Listed below are 7 crystals that contain zirconium. For each, the density and density of states near the Fermi level were obtained by calculation with r2SCAN in the unnamed plane-wave code.

| crystal | structure | density (g/cm³) | DOS within 0.2 eV of the Fermi level (states/eV per atom) |
|---|---|---|---|
| Zr3Nb3C4 | P3m1 | 6.849 | 0.60 |
| ZrHf2NbN4 | P4/mmm | 10.764 | 0.34 |
| Zr4BN3 | Pm-3m | 6.872 | 0.30 |
| Zr3Sn | Fm-3m | 7.363 | 1.50 |
| Zr2S | P6_3/mmc | 5.808 | 0.39 |
| LaZrN2 | R-3m | 7.331 | 0.26 |
| ZrCu2 | Cmcm | 7.805 | 0.90 |

For the crystals in the table, the density of states near the Fermi level does not follow the density in any evident way. Averaged over the 3 crystals that contain nitrogen, the density is 8.322 g/cm³, compared with 6.956 g/cm³ for the others.